Calculated density of states near the Fermi level and Fermi velocity of crystals with the antifluorite structure

Below are 11 crystals with the antifluorite structure. The density of states near the Fermi level and Fermi velocity shown for them are PBE results from FLEUR MaX-R8.1. The mean atomic mass is the exception among the columns. It follows from the formula alone.

\begin{tabular}{lrrr}
\hline
crystal & DOS within 0.2 eV of the Fermi level (states/eV per atom) & mean Fermi velocity (×10⁵ m/s) & mean atomic mass (u) \\
\hline
Hf2Pd & 1.53 & 2.931 & 154 \\
Co2Si & 1.41 & 2.983 & 49 \\
Co2P & 0.55 & 4.690 & 50 \\
Ru2P & 1.28 & 4.799 & 78 \\
Nb2Si & 0.76 & 5.078 & 71 \\
Mg2Bi & 0.71 & 6.849 & 86 \\
Be2Sn & 0.17 & 6.997 & 46 \\
Be2B & 0.25 & 9.549 & 10 \\
Ir2P & 0.31 & 9.766 & 138 \\
Mg2Pd & 0.33 & 10.059 & 52 \\
Zn2Pt & 0.29 & 10.408 & 109 \\
\hline
\end{tabular}

Hf2Pd has the highest density of states near the Fermi level here, 1.53 states/eV per atom. Be2Sn has the lowest, 0.17 states/eV per atom. Put the density of states near the Fermi level next to the Fermi velocity. Where the density of states near the Fermi level is higher, the Fermi velocity is mostly lower. Not every pair follows this. For Mg2Pd, the density of states near the Fermi level is 0.33 states/eV per atom, above the 0.17 states/eV per atom of Be2Sn. But the Fermi velocity of Mg2Pd is 10.059 ×10⁵ m/s, which is higher than the 6.997 ×10⁵ m/s of Be2Sn.